Crystals of the WC type: formation energy, lattice parameter c and volume per atom

We compute the formation energy, lattice parameter c and volume per atom of 13 crystals of the WC type with r2SCAN, using GPAW 26.7.0, and collect the results in the table.

```
crystal,formation energy (eV/atom),c (Å),volume per atom (Å³)
TaS,-0.82,3.32,15.395
YTe,-1.51,4.03,29.578
WN,-0.16,2.89,10.181
VS,-1.01,3.08,13.263
MoC,-0.21,2.82,10.324
SnC,1.64,3.03,14.411
MoB,0.09,2.99,11.360
BP,0.99,2.63,10.431
AlP,-0.14,3.03,16.692
NbS,-1.10,3.31,15.599
HfSe,-1.34,3.61,19.352
NbN,-1.35,2.87,10.821
TaN,-1.32,2.89,10.786
```

Where the volume per atom is larger, the lattice parameter c is usually larger too. BP and WN run against this tendency: BP has the larger volume per atom of the two (10.431 Å³ against 10.181 Å³), yet its lattice parameter c, 2.63 Å, is smaller than that of WN, 2.89 Å.

In VS 13.263 Å³, NbS 15.599 Å³, TaS 15.395 Å³, the volume per atom changes direction along the group. The volume per atom reaches its maximum for YTe (29.578 Å³) and its minimum for WN (10.181 Å³). For the 3 crystals that contain nitrogen, the mean volume per atom is 10.596 Å³, while the remaining crystals average 15.640 Å³.